The maximum shift of a host atom, outward shift of the neighbours and defect formation energy of 13 point defects in crystals that contain indium follow, all computed in the unnamed code with PBEsol.

| crystal | crystal structure | defect | max. shift of a host atom (Å) | mean outward shift of neighbours (Å) | defect formation energy (eV) |
|---|---|---|---|---|---|
| Al5Ga2InAs2P6 | P1 | As-on-P antisite (site 6 of 6), cell of 32 atoms | 0.065 | 0.06 | 0.230 |
| ScAl2InN4 | I-4 | Sc-on-In antisite, cell of 32 atoms | 0.065 | -0.06 | -3.139 |
| Mg2AlIn | P2/m | Al vacancy, cell of 31 atoms | 0.119 | 0.01 | 0.531 |
| AlGaInSb3 | Imm2 | Ga-on-In antisite, cell of 30 atoms | 0.137 | -0.13 | -0.114 |
| AlGa3In3Sb7 | R3m | In-on-Ga antisite (site 2 of 3), cell of 42 atoms | 0.165 | 0.13 | 0.047 |
| GaIn2P3 | P3m1 | Ga-on-In antisite (site 1 of 4), cell of 36 atoms | 0.168 | -0.14 | -0.405 |
| Sc3Ga2InN6 | Cm | Ga vacancy (site 2 of 2), cell of 23 atoms | 0.192 | 0.14 | 5.925 |
| GaInTe2 | – | In-on-Te antisite (next to 3 Ga), sheet, cell of 36 atoms | 0.192 | 0.14 | 2.039 |
| AlGaIn2SbAs3 | Pm | In-on-As antisite (next to 2 Al, 1 Ga and 1 In), cell of 32 atoms | 0.203 | 0.10 | 2.266 |
| Na3InP2O8 | C2/m | Na vacancy (6-fold site), cell of 41 atoms | 0.240 | 0.09 | 4.650 |
| Ga2InP3 | P6_3mc | P vacancy (next to 1 Ga and 3 In), cell of 35 atoms | 0.373 | -0.29 | 2.000 |
| Al2In3P5 | Imm2 | Al vacancy, cell of 29 atoms | 0.386 | -0.23 | 4.849 |
| Al4In4Sb5As3 | R3m | As vacancy (site 2 of 3), cell of 47 atoms | 0.831 | -0.10 | 3.298 |

Of all entries, the Sc-on-In antisite in ScAl2InN4 shows the lowest defect formation energy, -3.139 eV, and the Ga vacancy in Sc3Ga2InN6 the highest defect formation energy, 5.925 eV. Sorting by maximum shift of a host atom roughly sorts by defect formation energy too: the larger the maximum shift of a host atom, the higher the defect formation energy, on the whole. Exceptions exist, among them the P vacancy in Ga2InP3 and the Ga vacancy in Sc3Ga2InN6. The maximum shift of a host atom of the P vacancy in Ga2InP3 is larger (0.373 Å versus 0.192 Å), while its defect formation energy is lower (2.000 eV versus 5.925 eV). All defects here carry no charge, and their energies assume exchange of atoms with the pure elements.